## Computed band gaps of crystals that contain indium

For 13 crystals that contain indium, the band gaps were calculated with HSE06, using VASP 6.6.1, and are given in the following table. All calculations use structures relaxed beforehand with r2SCAN. The mean atomic mass is determined by the formula alone and requires no calculation.

| crystal | structure | mean atomic mass (u) | band gap (eV) |
|---|---|---|---|
| In6AsP2N3 | P3m1 | 72 | 0.00 |
| LaInO3 | Pnma | 60 | 4.30 |
| VIn3O6 | R3 | 49 | 1.82 |
| YSc3In2N6 | Amm2 | 45 | 1.83 |
| In2CdSe2S2 | C2 | 81 | 2.14 |
| AlGa10InSb8As4 | P1 | 88 | 0.64 |
| Ga3InAs4 | P-43m | 78 | 1.01 |
| GaIn2P3 | Imm2 | 65 | 1.67 |
| Al2InP2N | Imm2 | 41 | 1.77 |
| ScInO3 | P3m1 | 42 | 3.63 |
| GaIn4B3Sb8 | P3m1 | 96 | 0.00 |
| In4BiSb3 | P-43m | 129 | 0.00 |
| SrIn2As2 | P6_3/mmc | 93 | 0.17 |

The band gap and the mean atomic mass tend to move in opposite directions across the table. An exception is LaInO3 compared with Al2InP2N. Although LaInO3 has the larger band gap, 4.30 eV against 1.77 eV, its mean atomic mass of 60 u is higher than the 41 u of Al2InP2N. A further exception is In2CdSe2S2, whose band gap of 2.14 eV is larger than the 1.67 eV of GaIn2P3, while its mean atomic mass of 81 u is higher than that of GaIn2P3 (65 u). Averaged over the 3 crystals that contain oxygen, the band gap is 3.25 eV, compared with 0.92 eV for the others.

Whether each of these crystals can be synthesized is not decided by such calculations, and some are known only as computed structures.